Crystals of four elements and their formation energy, density of states near the Fermi level and volume per atom

The table below lists the formation energy, density of states near the Fermi level and volume per atom of 6 crystals of four elements, calculated with PBE in CP2K 2026.2.

| crystal | structure | formation energy (eV/atom) | DOS within 0.2 eV of the Fermi level (states/eV per atom) | volume per atom (Å³) |
|---|---|---|---|---|
| Cs2AlCuCl6 | P4/mmm | -1.4882 | 0.11 | 28.0 |
| Ba2NbBiO6 | P4/mmm | -2.3173 | 0.11 | 16.5 |
| NbWSiGe | Pmm2 | -0.0796 | 0.53 | 16.3 |
| Lu2CoPtC2 | Pmmm | -0.4578 | 0.49 | 15.3 |
| SrZrNi4Si4 | P4mm | -0.6307 | 0.60 | 15.1 |
| Al4NiPtRu2 | Pm | -0.4270 | 0.56 | 14.6 |

Among these crystals, Al4NiPtRu2 has the smallest volume per atom (14.6 Å³) and Cs2AlCuCl6 the largest (28.0 Å³). Compare the volume per atom and density of states near the Fermi level columns: a larger volume per atom tends to go with a lower density of states near the Fermi level. Lu2CoPtC2 and NbWSiGe break the rule: NbWSiGe has a larger volume per atom (16.3 Å³ against 15.3 Å³) and still a higher density of states near the Fermi level (0.53 states/eV per atom against 0.49 states/eV per atom). With 16.5 Å³ and 16.3 Å³, Ba2NbBiO6 and NbWSiGe are close in volume per atom, yet their density of states near the Fermi level is quite different, 0.11 states/eV per atom and 0.53 states/eV per atom. Keep in mind that PBE tends to give slightly too large volumes, and therefore slightly too low densities.